## Fermi velocity, density of states near the Fermi level, lattice parameter a and density of crystals of the Cu3Au type

Using VASP 6.6.1 with LAK, we calculated the Fermi velocity, density of states near the Fermi level, lattice parameter a and density for 8 crystals of the Cu3Au type. The table shows what came out.

| crystal | mean Fermi velocity (×10⁵ m/s) | DOS within 0.2 eV of the Fermi level (states/eV per atom) | a (Å) | density (g/cm³) |
|---|---|---|---|---|
| HfRu3 | 4.73 | 1.100 | 3.9785 | 12.70 |
| TaRu3 | 4.85 | 1.099 | 3.9275 | 13.27 |
| InPt3 | 4.02 | 0.761 | 4.0811 | 17.10 |
| GaPt3 | 3.56 | 0.694 | 3.9587 | 17.53 |
| AlPt3 | 3.88 | 0.681 | 3.9272 | 16.79 |
| Li3Si | 6.93 | 0.480 | 3.9323 | 1.34 |
| GaNi3 | 3.19 | 0.464 | 3.6011 | 8.74 |
| AlNi3 | 3.46 | 0.441 | 3.5785 | 7.36 |

The largest lattice parameter a belongs to InPt3 (4.0811 Å). The smallest lattice parameter a belongs to AlNi3 (3.5785 Å). As a rule of thumb for this table, the density of states near the Fermi level is higher in crystals whose lattice parameter a is larger. Not every pair fits. GaPt3 has a lattice parameter a of 3.9587 Å and TaRu3 one of 3.9275 Å, so the lattice parameter a of GaPt3 is larger, but the density of states near the Fermi level of GaPt3 is lower: 0.694 states/eV per atom, compared with 1.099 states/eV per atom for TaRu3.